# Crystals of space group P2_1/m and their computed band gap and mean nearest-neighbour distance

We computed band gap and mean nearest-neighbour distance with PBEsol in GPAW 26.7.0 for 10 crystals of space group P2_1/m, and the table gives the results.

```json
[
  {"crystal": "LaLuO3", "band gap (eV)": 3.86, "mean nearest-neighbour distance (Å)": 2.237},
  {"crystal": "KHS", "band gap (eV)": 3.25, "mean nearest-neighbour distance (Å)": 1.875},
  {"crystal": "NaHS", "band gap (eV)": 3.13, "mean nearest-neighbour distance (Å)": 1.772},
  {"crystal": "RbHS", "band gap (eV)": 3.04, "mean nearest-neighbour distance (Å)": 1.910},
  {"crystal": "GeSnO4", "band gap (eV)": 1.30, "mean nearest-neighbour distance (Å)": 1.932},
  {"crystal": "VCo2NiSi2", "band gap (eV)": 0.00, "mean nearest-neighbour distance (Å)": 2.294},
  {"crystal": "CoRuB2", "band gap (eV)": 0.00, "mean nearest-neighbour distance (Å)": 2.067},
  {"crystal": "Ru2SiGe", "band gap (eV)": 0.00, "mean nearest-neighbour distance (Å)": 2.448},
  {"crystal": "TiNbSi4", "band gap (eV)": 0.00, "mean nearest-neighbour distance (Å)": 2.500},
  {"crystal": "TiIrSi2", "band gap (eV)": 0.00, "mean nearest-neighbour distance (Å)": 2.428}
]
```

As a rule, crystals with a larger mean nearest-neighbour distance here have a smaller band gap, though not every pair follows it. The tendency does not hold for LaLuO3 compared with RbHS. Although the mean nearest-neighbour distance of LaLuO3 is larger, at 2.237 Å against 1.910 Å, its band gap of 3.86 eV is larger than the 3.04 eV of RbHS.